Point defects in crystals that contain lanthanum and their computed outward shift of the neighbours and density of states near the Fermi level

These are my PBEsol results from VASP for 10 point defects in crystals that contain lanthanum, listing the outward shift of the neighbours and density of states near the Fermi level of each.

| crystal | crystal structure | defect | mean outward shift of neighbours (Å) | DOS within 0.4 eV of the Fermi level (states/eV per atom) |
|---|---|---|---|---|
| LaPd2Sb2 | P4/nmm | Sb-on-Pd antisite (4-fold site), cell of 30 atoms | 0.31 | 0.387 |
| LaSi | Pnma | Si vacancy, cell of 31 atoms | 0.08 | 0.870 |
| LaCuSb2 | P4/nmm | Cu-on-Sb antisite (4-fold site), cell of 32 atoms | -0.22 | 0.328 |
| La2BiSb | R-3m | Bi-on-Sb antisite, cell of 28 atoms | 0.03 | 0.211 |
| LaZnPd2 | P6_3/mmc | Zn vacancy, cell of 31 atoms | -0.02 | 0.470 |
| LaMgNi4 | F-43m | La vacancy, cell of 23 atoms | -0.16 | 0.969 |
| LiLaSnP2 | Pmmm | Sn vacancy, cell of 29 atoms | -0.14 | 0.317 |
| BaLaAl2Si2 | P6/mmm | Al vacancy, cell of 35 atoms | -0.17 | 0.624 |
| LaB6 | Pm-3m | B vacancy, cell of 27 atoms | -0.02 | 0.177 |
| La2MgNi2 | P4/mbm | La vacancy, cell of 29 atoms | 0.06 | 0.726 |

As far as I can tell, the outward shift of the neighbours doesn't follow the density of states near the Fermi level here, in either direction.